## Crystals of space group P3m1: bulk modulus, Poisson's ratio and elastic constant C11

For 14 crystals of space group P3m1, the table lists bulk modulus, Poisson's ratio and elastic constant C11 as calculated at the GFN1-xTB level in tblite.

\begin{tabular}{lrrr}
\hline
crystal & bulk modulus (GPa) & Poisson's ratio & C11 (GPa) \\
\hline
AlGaInAs3 & 60.18 & 0.361 & 92.7 \\
AlIn5P6 & 67.78 & 0.329 & 104.4 \\
Si5GeSn2 & 67.06 & 0.318 & 99.8 \\
Ga3InAs4 & 59.77 & 0.315 & 94.9 \\
Ga5InSbAs5 & 58.48 & 0.314 & 92.1 \\
Ga5BAs6 & 65.51 & 0.309 & 102.3 \\
Si2Ge3Sn & 68.85 & 0.308 & 111.8 \\
Al3As2P & 68.30 & 0.303 & 117.8 \\
AlGa3In2P6 & 70.96 & 0.295 & 115.4 \\
NbW3SeS7 & 59.27 & 0.289 & 178.0 \\
Ga2InP3 & 71.10 & 0.289 & 120.4 \\
SiGe7 & 69.03 & 0.288 & 120.8 \\
Ga3AlAs4 & 54.51 & 0.276 & 99.0 \\
W2SeS3 & 61.64 & 0.242 & 200.2 \\
\hline
\end{tabular}

As a rule, a higher Poisson's ratio goes with a lower elastic constant C11 here, with some exceptions. The tendency does not hold for Al3As2P and Ga3AlAs4. Although Al3As2P has the higher Poisson's ratio, 0.303 compared with 0.276, its elastic constant C11 of 117.8 GPa is higher than the 99.0 GPa of Ga3AlAs4. With Poisson's ratio values of 0.289 and 0.288, NbW3SeS7 and SiGe7 are almost equal in this respect, yet their elastic constant C11 differs clearly: 178.0 GPa against 120.8 GPa.